**Computed minimum direct gaps of crystals that contain oxygen**

Listed here are 11 crystals that contain oxygen with their minimum direct gaps. These are calculated values, obtained with RPBE in VASP, not measurements. All structures were first relaxed with PBEsol. Only then were the listed properties calculated, with a different method. Unlike the other columns, the mean atomic mass was not calculated but simply taken from the formula.

| crystal | mean atomic mass (u) | minimum direct gap (eV) |
|---|---|---|
| GaInO3 (C2/m) | 46.5 | 1.9 |
| BaZr2PbO6 (Pmm2) | 62.3 | 3.7 |
| CaZnCdO3 (P3m1) | 44.3 | 0.8 |
| BaSrBi4O12 (P2/m) | 69.6 | 1.6 |
| Nb2O5 (Pmmn) | 38.0 | 3.0 |
| BaSrHfTiO6 (F-43m) | 54.7 | 2.5 |
| Ba3HfTi2O9 (P4mm) | 55.3 | 2.0 |
| SnO2 (Pa-3) | 50.2 | 1.0 |
| NbGaO4 (C2/m) | 37.8 | 3.8 |
| Ba3ZrTi2O9 (P4mm) | 49.5 | 2.1 |
| K2NbSbO6 (Pmm2) | 38.9 | 1.5 |

The largest minimum direct gap in the table belongs to NbGaO4 (3.8 eV). The smallest minimum direct gap belongs to CaZnCdO3 (0.8 eV). For these crystals the mean atomic mass and the minimum direct gap appear unrelated, at least in any way that is clear from the table.